This section treats 11 crystals of space group Pm. The table gives their density, minimum direct gap and lattice parameter b, each computed with PBE+D3(BJ) in VASP.

```
crystal        density (g/cm³)  minimum direct gap (eV)  b (Å)
Bi2Sb2Te5S                7.08                     0.37  4.257
Bi3SbTe3S3                7.05                     0.36  4.149
TaGaAs2Br2                6.77                     0.76  3.597
Bi2Sb2TeSe3S2             6.64                     0.22  4.071
Mo4TeSe4S3                6.63                     1.10  3.255
Mo4Se5S3                  6.41                     1.15  3.228
CdSnO2                    6.39                     0.97  3.487
Cd3HgTe4                  6.25                     0.29  4.615
CdGeI4                    5.42                     2.20  4.235
MgZn2Sn3O6                5.37                     1.60  3.334
Li2H2SeO                  2.60                     2.59  3.709
```

As a rule, though not without exception, the crystals with the larger minimum direct gap show the lower density. One exception concerns Bi2Sb2Te5S and Bi2Sb2TeSe3S2: Bi2Sb2Te5S has the larger minimum direct gap, 0.37 eV compared with 0.22 eV, but its density, 7.08 g/cm³, is higher than the 6.64 g/cm³ of Bi2Sb2TeSe3S2.

TaGaAs2Br2 and Cd3HgTe4 form a further exception. TaGaAs2Br2 has the larger minimum direct gap (0.76 eV against 0.29 eV), but its density of 6.77 g/cm³ is higher than the 6.25 g/cm³ of Cd3HgTe4. A mean density of 4.79 g/cm³ characterizes the 3 crystals that contain oxygen, compared with 6.53 g/cm³ for the others. Bi2Sb2Te5S shows the highest density in the table (7.08 g/cm³), while Li2H2SeO shows the lowest (2.60 g/cm³).